### Worked example with crystals of space group Cm: shear modulus, formation energy and longitudinal speed of sound

Here we look at 8 crystals of space group Cm. For each one, the table gives the shear modulus, formation energy and longitudinal speed of sound as calculated with PET-OMat-S using UPET 0.3.1.

| crystal | shear modulus (GPa) | formation energy (eV/atom) | longitudinal speed of sound (km/s) |
|---|---|---|---|
| CuRh | 64 | 0.077 | 5.07 |
| Co3Rh2Ir | 101 | 0.035 | 4.86 |
| Mn2TeS | 11 | −0.268 | 3.48 |
| Al4Co3 | 66 | −0.338 | 6.29 |
| Al5Co4Au | 58 | −0.343 | 5.64 |
| Mg5HgTe5S | 13 | −0.821 | 3.55 |
| Al2PN | 66 | −0.844 | 8.70 |
| Ta3Nb3C2N4 | 160 | −0.845 | 6.87 |

Among these crystals, Ta3Nb3C2N4 has the highest shear modulus (160 GPa). The lowest value, 11 GPa, is found for Mn2TeS. One trend stands out: when the longitudinal speed of sound is higher, the shear modulus is in most cases higher too. Not every pair follows it. Compare Al5Co4Au and Co3Rh2Ir: the longitudinal speed of sound of Al5Co4Au is 5.64 km/s, that of Co3Rh2Ir is 4.86 km/s, but for the shear modulus we find 58 GPa for Al5Co4Au and 101 GPa for Co3Rh2Ir, so the shear modulus of Al5Co4Au is lower.